# Table: density of states near the Fermi level and Fermi velocity of crystals that contain niobium

The table lists the density of states near the Fermi level and Fermi velocity of 7 crystals that contain niobium, calculated with PBE+D2 in Quantum ESPRESSO. Geometries come from a prior relaxation with PBEsol. The mean atomic mass is computed from the formula and is not an output of the calculations.

```
crystal   structure  mean atomic mass (u)  DOS within 0.2 eV of the Fermi level (states/eV per atom)  mean Fermi velocity (×10⁵ m/s)
NbN       NiAs type                  53.5                                                        0.2                            4.71
NbZn3    Cu3Au type                  72.3                                                        0.3                            5.54
NbMoN2        P-6m2                  54.2                                                        0.4                            3.98
ScNbGe2        Amm2                  70.8                                                        0.6                            3.54
ScNbGa2      P4/mmm                  69.3                                                        0.7                            2.90
ScNbSi2        Amm2                  48.5                                                        0.7                            3.25
Nb2CuRu      P4/mmm                  87.6                                                        0.8                            3.32
```

There is an inverse tendency: where the Fermi velocity is higher, the density of states near the Fermi level is usually lower. One exception is Nb2CuRu compared with ScNbGa2. Its Fermi velocity of 3.32 ×10⁵ m/s exceeds the 2.90 ×10⁵ m/s of ScNbGa2, while its density of states near the Fermi level of 0.8 states/eV per atom is higher than the 0.7 states/eV per atom of ScNbGa2.